### Bulk modulus and elastic constant C44 for a set of crystals of space group R3m

The following table collects the calculated bulk modulus and elastic constant C44 of 16 crystals of space group R3m. The calculations were carried out in MACE 0.3.16 at the MACE-MPA-0 level.

```
crystal	bulk modulus (GPa)	C44 (GPa)
ZrHf4PC4	234.99	154.0
AlGa4N5	157.29	85.5
HfCoSi2Ge2	119.42	82.7
TiTa2Co9	220.45	77.9
LaYCO	130.03	70.2
Al4NiCu2	105.77	39.2
Al3Ga5As4P4	79.70	34.8
SrZrO2	97.08	31.8
Zn4Al7Ga	60.10	19.2
InBSb2	38.96	19.1
Al3In2Sb4As	46.97	18.1
CdZnS2	57.15	18.0
Cu4SnAs10	46.35	13.9
Hg4Te2SeS	38.35	12.5
Li4InAg2Bi	35.38	11.9
SrNb3O6	145.68	8.1
```

The elastic constant C44 and the bulk modulus tend to rise together across the table. An exception is Zn4Al7Ga compared with SrNb3O6. Although Zn4Al7Ga has the higher elastic constant C44, 19.2 GPa against 8.1 GPa, its bulk modulus of 60.10 GPa is lower than the 145.68 GPa of SrNb3O6. The elastic constant C44 ranges from 8.1 GPa for SrNb3O6 to 154.0 GPa for ZrHf4PC4.